**Band gaps in crystals of three elements**

The table lists the band gaps of 11 crystals of three elements, calculated with HSE06 in VASP 6.6.1. Structure relaxation had been done beforehand with r2SCAN. The mean atomic mass needs no calculation, since it follows from each formula.

```
crystal	structure	band gap (eV)	mean atomic mass (u)
Nb6AlSn	Pm-3	0.0	87.89
ZrHf3O8	Cmmm	5.1	62.89
HfSn3O8	Immm	3.5	55.22
Ta3VO10	Pm	2.9	53.84
GaInN2	R-3m	1.7	53.14
MgNb2S4	Pnnm	0.9	48.34
ZrTi2N3	I4/mmm	0.0	38.16
Na2TeO3	P-3	4.5	36.93
SnSiO4	P312	3.8	35.13
Si5PbC6	Cm	1.7	34.97
ZrTi3O8	I-42m	4.0	30.23
```

With mean atomic masses of 35.13 u and 34.97 u, SnSiO4 and Si5PbC6 are close in mean atomic mass. Their band gaps, 3.8 eV and 1.7 eV, differ clearly. No consistent trend connects the band gaps to the mean atomic masses in this set.